For 7 crystals of two elements, the following table gives the density, Fermi velocity and mean nearest-neighbour distance as calculated with LDA in GPAW.

```
crystal            density (g/cm³)  mean Fermi velocity (×10⁵ m/s)  mean nearest-neighbour distance (Å)
TaC (R-3m)                  12.289                             2.9                                1.773
YZn (R-3m)                   5.546                             3.3                                2.942
NbAl (P4/mmm)                6.213                             5.1                                2.777
MoAs (NiAs type)             9.138                             5.3                                2.522
VW (Fd-3m)                  13.928                             5.5                                2.629
HfTe2 (CdI2 type)            8.752                             5.6                                2.834
LiAg3 (Cmmm)                 8.860                            10.5                                2.790
```

On the whole, crystals with a higher density have a smaller mean nearest-neighbour distance, though not every pair follows this. Not every crystal fits, though. VW has a higher density than TaC (13.928 g/cm³ against 12.289 g/cm³), yet a larger mean nearest-neighbour distance (2.629 Å against 1.773 Å). Of all the crystals in the table, VW has the highest density at 13.928 g/cm³, while YZn has the lowest density at 5.546 g/cm³.